Below are the maximum shift of a host atom and gap between filled and empty levels of 11 sulfur vacancies, all computed with PBE+D3(BJ) using VASP 6.6.1.

| crystal | crystal structure | defect | max. shift of a host atom (Å) | gap between filled and empty levels (eV) |
|---|---|---|---|---|
| WTeS | P-6m2 | S vacancy, −1.2% biaxial strain in the (0001) plane, cell of 23 atoms | 0.033 | 0.000 |
| Mo4Te2SeS5 | P3m1 | S vacancy (site 4 of 5), cell of 35 atoms | 0.153 | 0.000 |
| WMoTeS3 | P3m1 | S vacancy (site 6 of 6), cell of 47 atoms | 0.054 | 0.000 |
| GeSnSeS3 | P3m1 | S vacancy (site 3 of 3), cell of 23 atoms | 0.486 | 0.031 |
| MoS2 | P6_3/mmc | S vacancy, +1.5% biaxial strain in the (0001) plane, cell of 23 atoms | 0.039 | 0.098 |
| Ga3InSe3S | P3m1 | S vacancy, cell of 31 atoms | 0.113 | 0.191 |
| WMo2Se3S3 | Cm | S vacancy (site 1 of 3), cell of 26 atoms | 0.066 | 0.397 |
| Sn2SeS3 | P3m1 | S vacancy (site 2 of 6), cell of 35 atoms | 0.672 | 0.468 |
| HfSnS4 | P-3m1 | S vacancy (next to 3 Sn), cell of 23 atoms | 0.684 | 0.539 |
| GaInS2 | P-6m2 | S vacancy (next to 3 In), cell of 31 atoms | 0.233 | 0.636 |
| HfSn2SeS5 | P3m1 | S vacancy (site 2 of 5), cell of 35 atoms | 0.686 | 0.636 |

A larger maximum shift of a host atom tends to go with a larger gap between filled and empty levels. The S vacancy in Mo4Te2SeS5 goes against this: its maximum shift of a host atom is larger than that of the S vacancy in MoS2 (0.153 Å against 0.039 Å), yet its gap between filled and empty levels is smaller (0.000 eV against 0.098 eV). The 3 crystals that contain tellurium have a mean gap between filled and empty levels of 0.000 eV, the others one of 0.374 eV.